# Effective hole mass and effective electron mass for a set of crystals that contain oxygen

For 19 crystals that contain oxygen, the table gives the effective hole mass and effective electron mass as calculated with revTPSS in VASP. The crystal structures had been relaxed with PBEsol beforehand.

| crystal | hole mass (mₑ) | electron mass (mₑ) |
|---|---|---|
| SiAs2O7 (P6_3/m) | 2.90 | 0.537 |
| ZrSnPb2O6 (P4mm) | 0.65 | 0.336 |
| MgSn3O4 (Pm) | 0.90 | 0.941 |
| SrZrAl2O6 (P4/mmm) | 0.77 | 0.583 |
| HfTi2SiO8 (Pmm2) | 1.86 | 0.792 |
| BaMo2PbO8 (I-4) | 2.46 | 1.290 |
| Li2ZrSiO5 (P4/nmm) | 1.51 | 1.062 |
| Rh2O3 (R-3c) | 2.49 | 2.769 |
| ZrHfPb2O6 (P4mm) | 0.55 | 0.312 |
| Li4ZrTiSi2O10 (P4mm) | 1.52 | 1.843 |
| Ba2HfTiO6 (P4/mmm) | 1.15 | 0.615 |
| TaSbO5 (Pmmm) | 1.41 | 0.404 |
| ZrTiPb2O6 (Amm2) | 0.54 | 0.299 |
| LaScBe2O5 (Cc) | 1.22 | 1.125 |
| Nb2Sn2Pb4O13 (Imm2) | 1.13 | 0.336 |
| Zr2HfTiO8 (I-4) | 1.57 | 2.740 |
| Si2As2O (Cmc2_1) | 0.61 | 0.371 |
| Y3TaO7 (C222_1) | 1.84 | 1.129 |
| Ca8Bi4SO (Cmmm) | 0.20 | 0.232 |

The effective electron mass ranges from 0.232 mₑ for Ca8Bi4SO to 2.769 mₑ for Rh2O3. Crystals with a larger effective electron mass mostly have a larger effective hole mass as well. Li4ZrTiSi2O10 and SiAs2O7 run against this tendency. Li4ZrTiSi2O10 has the larger effective electron mass, 1.843 mₑ against 0.537 mₑ, but its effective hole mass, 1.52 mₑ, is smaller than the 2.90 mₑ of SiAs2O7.